### Exercise: band gap, volume per atom and density across crystals that contain oxygen

Here 9 crystals that contain oxygen are compared by their band gap, volume per atom and density, each value calculated with PBEsol+D3(BJ) as implemented in SIESTA.

```
crystal                    band gap (eV)  volume per atom (Å³)  density (g/cm³)
CaSO4 (F-43m)                        5.5                25.174              1.5
Si2GeO6 (C222)                       4.6                14.404              2.9
BaSrAgSbO6 (I-4)                     0.7                13.749              6.6
Li8S3O (Pm-3m)                       3.0                12.814              1.8
MgZnO2 (R3m)                         1.8                11.735              4.3
SrMg3O4 (Pm-3m)                      2.0                11.720              4.0
CdGeO3 (R-3)                         1.5                11.342              6.8
LaAlO3 (cubic perovskite)            3.4                10.590              6.7
Mg3ZnO4 (Pm-3m)                      2.4                 9.319              4.5
```

Next, set density against volume per atom. On the whole, the crystals with a higher density are those with a smaller volume per atom. Against the tendency, BaSrAgSbO6 combines a higher density than SrMg3O4 (6.6 g/cm³ against 4.0 g/cm³) with a volume per atom that is larger (13.749 Å³ against 11.720 Å³). Although BaSrAgSbO6 has the larger volume per atom, it is the denser of the two. The reason is that its atoms are heavier on average, 55.1 u against 28.1 u for SrMg3O4, and density is the mean atomic mass divided by the volume per atom. Likewise, compare CdGeO3 with Mg3ZnO4. The density of CdGeO3 is higher (6.8 g/cm³ versus 4.5 g/cm³), and still its volume per atom of 11.342 Å³ is larger than that of Mg3ZnO4, which is 9.319 Å³. Comparing CdGeO3 with Mg3ZnO4, we see that CdGeO3 has the larger volume per atom and yet the higher density. This follows from its heavier atoms, 46.6 u on average against 25.3 u, because density is mean atomic mass over volume per atom.

Measured band gaps are usually larger than those calculated with PBEsol+D3(BJ).